For 11 point defects in crystals that contain antimony, the distance to the site's neighbours and maximum gap near the Fermi level were calculated with LDA using GPAW. The results are given below.

```
crystal	crystal structure	defect	mean distance to neighbours (Å)	max. gap near the Fermi level (eV)
BiSbTe3	–	14.3% Pb, sheet	3.206	0.48
Y3Au3Sb4	I-43d	16.7% Hg	2.932	0.46
AlSb	I-4m2	6.25% Sn, −1.5% biaxial strain in the (001) plane	2.816	0.67
GaAlSb2	P-4m2	In-doped, cell of 32 atoms	2.758	0.42
Al2BiSb	R3m	Te-doped, cell of 28 atoms	2.754	0.49
AlGa2Sb3	C222_1	25% Mg	2.730	0.42
GeSb2Te2S2	–	12.5% Sn, sheet	2.714	0.22
AlGaSbAs	P3m1	Te-doped, −2% biaxial strain in the (0001) plane, cell of 36 atoms	2.647	0.40
IrSbS	Pmn2_1	Se-doped, cell of 24 atoms	2.515	0.45
B2SbAs	R3m	Ge-doped, cell of 28 atoms	2.454	0.54
B3SbAs2	Imm2	Te-doped, cell of 30 atoms	2.226	0.74
```

The distance to the site's neighbours and the maximum gap near the Fermi level show no clear relation in this table. BiSbTe3 with 14.3% Pb shows the largest distance to the site's neighbours, 3.206 Å, while Te-doped B3SbAs2 shows the smallest distance to the site's neighbours, 2.226 Å. The mean distance to the site's neighbours is 2.442 Å among the 3 crystals that contain arsenic and 2.803 Å among the others.